### Elastic constant C13 and Young's modulus calculated for crystals that contain oxygen

Using MACE, the elastic constant C13 and Young's modulus were calculated at the MACE-MPA-0 level for 18 crystals that contain oxygen, and the values are summarised in the following table.

| crystal | C13 (GPa) | Young's modulus (GPa) |
|---|---|---|
| ZrHf4C4O (R3m) | 143 | 395.4 |
| TiSiO4 (I4_1md) | 174 | 354.3 |
| HfNbO4 (P4/mmm) | 135 | 250.2 |
| HfTaO4 (R-3m) | 255 | 240.6 |
| TaInSi2O8 (I-4m2) | 151 | 213.3 |
| Sr3Ti2RuO9 (P4/mmm) | 113 | 211.4 |
| Sr2HfNbO6 (P4/m) | 96 | 204.9 |
| Ba2HfTaO6 (P4/mmm) | 91 | 204.8 |
| NbV2O6 (P-3m1) | 183 | 203.7 |
| Al2CO (R3m) | 70 | 202.9 |
| ScTiO3 (R3c) | 146 | 171.9 |
| BaTaPO2 (P4/mmm) | 40 | 156.6 |
| RbRu2BiO6 (P4/mmm) | 136 | 156.6 |
| Mg2ZnCdO4 (P-4m2) | 92 | 95.5 |
| Cu2GeO4 (I-42m) | 66 | 94.2 |
| Bi2TeO2 (I4/mmm) | 60 | 86.9 |
| Ca3ZnO4 (P-6m2) | 56 | 79.2 |
| BeSO4 (I-4) | 21 | 71.0 |

The highest elastic constant C13 in the table is that of HfTaO4 (255 GPa), and the lowest is that of BeSO4 (21 GPa). In general, the elastic constant C13 tends to be higher where the Young's modulus is higher. HfNbO4 and NbV2O6 depart from this pattern: with 250.2 GPa against 203.7 GPa, HfNbO4 has the higher Young's modulus, yet its elastic constant C13 of 135 GPa is lower than the 183 GPa found for NbV2O6. NbV2O6 and Al2CO are almost indistinguishable in Young's modulus (203.7 GPa against 202.9 GPa), yet their elastic constant C13 differs substantially, being 183 GPa for NbV2O6 and 70 GPa for Al2CO.